## Calculated mean nearest-neighbour distance and density of crystals that contain lanthanum

Listed below are 10 crystals that contain lanthanum together with their mean nearest-neighbour distance and density. These values were obtained from calculations with MACE-MPA-0 performed in MACE 0.3.16. Values of the mean atomic mass were taken from the chemical formula and did not come from the calculations.

| crystal | mean nearest-neighbour distance (Å) | mean atomic mass (u) | density (g/cm³) |
|---|---|---|---|
| LaRhO3 (R-3c) | 2.13 | 58.0 | 7.5 |
| LaOF (R-3m) | 2.46 | 58.0 | 6.0 |
| LaSc3 (Cu3Au type) | 3.40 | 68.4 | 4.1 |
| LaFePtSn2 (I-4m2) | 2.80 | 125.5 | 9.2 |
| LaCuSe2 (R-3m) | 2.46 | 90.1 | 4.3 |
| La2MgCu (P4/mmm) | 3.22 | 91.4 | 5.5 |
| LaAlSi (I4_1md) | 2.73 | 64.7 | 4.7 |
| NaCa2LaTi4O12 (P-42m) | 2.07 | 31.3 | 4.5 |
| La3Al (P6_3/mmc) | 3.29 | 110.9 | 6.0 |
| La2Zr3ZnO10 (I-4m2) | 2.12 | 48.6 | 5.5 |

- In most cases, a larger mean nearest-neighbour distance was accompanied by a higher mean atomic mass.
- This did not hold for LaSc3 and LaFePtSn2. The mean nearest-neighbour distance of LaSc3, 3.40 Å, exceeded that of LaFePtSn2, 2.80 Å, but the mean atomic mass of LaSc3 was lower, at 68.4 u against 125.5 u.
- The mean nearest-neighbour distance ranged from 2.07 Å for NaCa2LaTi4O12 to 3.40 Å for LaSc3.